**Films that contain arsenic: band gap, mean nearest-neighbour distance and electron affinity**

Here are 10 films that contain arsenic with their band gap, mean nearest-neighbour distance and electron affinity, all calculated with r2SCAN in VASP 6.6.1.

```
crystal            crystal structure    film  band gap (eV)  mean nearest-neighbour distance (Å)  electron affinity (eV)
AlGa2Sb2As(11-20)               P3m1   8.5 Å           1.04                               2.5447                     4.0
AlAs(001)                       Pa-3   3.5 Å           2.20                               2.3903                     3.7
AlGa2As3(11-20)                 P3m1   4.0 Å           2.02                               2.3879                     3.6
BAs(110)                 zinc blende  16.9 Å           0.55                               2.0527                     4.7
Ga2InAs3(010)                   Imm2  18.7 Å           0.93                               2.4742                     4.2
AlGaSbAs(11-20)                 P3m1   8.4 Å           1.31                               2.4796                     3.9
In3SbAsP(100)                   Imm2   8.9 Å           0.94                               2.6242                     4.0
AlIn2SbAs2(100)                 Imm2   6.4 Å           0.53                               2.5902                     4.6
Al3InBAs5(11-20)                 R3m   5.9 Å           0.28                               2.3179                     4.6
SrAl2GaAs(11-20)                P3m1   4.2 Å           0.90                               2.6224                     3.1
```

SrAl2GaAs(11-20) has the smallest electron affinity, 3.1 eV, and BAs(110) the largest, 4.7 eV. I see a tendency for the band gap to be smaller in crystals whose electron affinity is larger.

Compare AlGa2Sb2As(11-20) with SrAl2GaAs(11-20). The electron affinity is 4.0 eV for AlGa2Sb2As(11-20) and 3.1 eV for SrAl2GaAs(11-20). The band gap is 1.04 eV and 0.90 eV. So AlGa2Sb2As(11-20) has the larger electron affinity and yet the larger band gap. Of the crystals in the table, 5 contain gallium. Their mean electron affinity is 3.8 eV, against 4.3 eV for the others.